**Results for crystals that contain copper: band gaps**

Listed below are 9 crystals that contain copper together with their band gaps. These values were obtained from PBEsol0 calculations in PySCF 2.15.1. The geometries were taken from an earlier relaxation with PBE. The mean atomic mass is not a calculated result. It follows directly from the chemical formula. Calculations of this kind do not establish whether all of these crystals can be made, and some of them exist only on paper.

| crystal | band gap (eV) | mean atomic mass (u) |
|---|---|---|
| CuAuCl2 (P3m1) | 1.6 | 82.85 |
| CuI (wurtzite) | 2.4 | 95.22 |
| CuAg2TeS3Cl (Cm) | 2.3 | 67.31 |
| AlGaCu2S4 (P-3m1) | 2.3 | 44.00 |
| CuAuBr2 (P3m1) | 1.4 | 105.08 |
| CuAg2TeS3I (Cm) | 2.0 | 78.75 |
| CuAuI2 (P3m1) | 1.6 | 128.58 |
| AlGaCu2Se4 (P-3m1) | 1.7 | 67.46 |
| AlGaCu2O4 (P-3m1) | 2.9 | 35.97 |

At 2.9 eV, the band gap of AlGaCu2O4 is the largest in this set. That of CuAuBr2, at 1.4 eV, is the smallest. The data indicate that band gap and mean atomic mass tend to move in opposite directions. A larger band gap is mostly accompanied by a lower mean atomic mass. One exception is CuI, compared with AlGaCu2Se4. Although the band gap of CuI is larger (2.4 eV against 1.7 eV), its mean atomic mass (95.22 u) is higher than that of AlGaCu2Se4 (67.46 u). Going down the group for the one changing element, the band gap varies without a consistent direction: CuAuCl2 1.6 eV, CuAuBr2 1.4 eV, CuAuI2 1.6 eV. Separating the 3 crystals that contain gold from the rest gives mean band gaps of 1.5 eV and 2.3 eV, respectively.